Calculated values of the density, density of states at the Fermi level and volume per atom are given below for 9 crystals that contain titanium. They were obtained with PBEsol, using CP2K 2026.2.

| crystal | density (g/cm³) | DOS at the Fermi level (states/eV per atom) | volume per atom (Å³) |
|---|---|---|---|
| TiN (rock salt) | 5.49 | 0.4 | 9.35 |
| Ti3Ni3SiGe2 (P-62m) | 6.78 | 0.7 | 13.42 |
| TiSi2 (Fddd) | 4.15 | 0.4 | 13.87 |
| HfTi2NiSi4 (Pm) | 6.20 | 0.6 | 14.90 |
| ZrTiSi4 (Amm2) | 4.55 | 0.2 | 15.29 |
| Ti3Mo3SiGe2 (P-62m) | 7.28 | 0.8 | 15.33 |
| Ti3W3SiGe2 (P-62m) | 10.45 | 0.9 | 15.33 |
| TiTa (Cmmm) | 11.10 | 1.7 | 17.11 |
| HfTiGe2 (P2_1/m) | 8.96 | 0.2 | 17.22 |

The density tends to be higher where the density of states at the Fermi level is higher. The tendency does not hold for HfTi2NiSi4 and HfTiGe2. Here HfTi2NiSi4 has the higher density of states at the Fermi level (0.6 states/eV per atom, against 0.2 states/eV per atom for HfTiGe2), but its density, 6.20 g/cm³, is lower than the 8.96 g/cm³ found for HfTiGe2.